What follows are the calculated Poisson's ratio, density of states at the Fermi level, longitudinal speed of sound and phonon-limited resistivity at 300 K of 6 crystals that contain carbon. The method was PBEsol, and the program was the unnamed code.

| crystal | structure | Poisson's ratio | DOS at the Fermi level (states/eV per atom) | longitudinal speed of sound (km/s) | resistivity from phonons at 300 K (μΩ cm) |
|---|---|---|---|---|---|
| Ti2CN | P4/mmm | 0.20 | 0.31 | 10.36 | 14 |
| ScNbC2 | R-3m | 0.21 | 0.16 | 8.96 | 21 |
| NbSiC2 | P6_3mc | 0.32 | 0.41 | 7.90 | 43 |
| ZrTaC2 | P4/mmm | 0.21 | 0.28 | 7.36 | 17 |
| ZrHfC2 | P4/mmm | 0.20 | 0.14 | 7.02 | 16 |
| TaSiC2 | P6_3mc | 0.30 | 0.35 | 6.52 | 31 |

There is a clear tendency here. The phonon-limited resistivity at 300 K is usually higher when the Poisson's ratio is higher. Of all the crystals here, NbSiC2 has the highest phonon-limited resistivity at 300 K, at 43 μΩ cm. Ti2CN has the lowest, at 14 μΩ cm.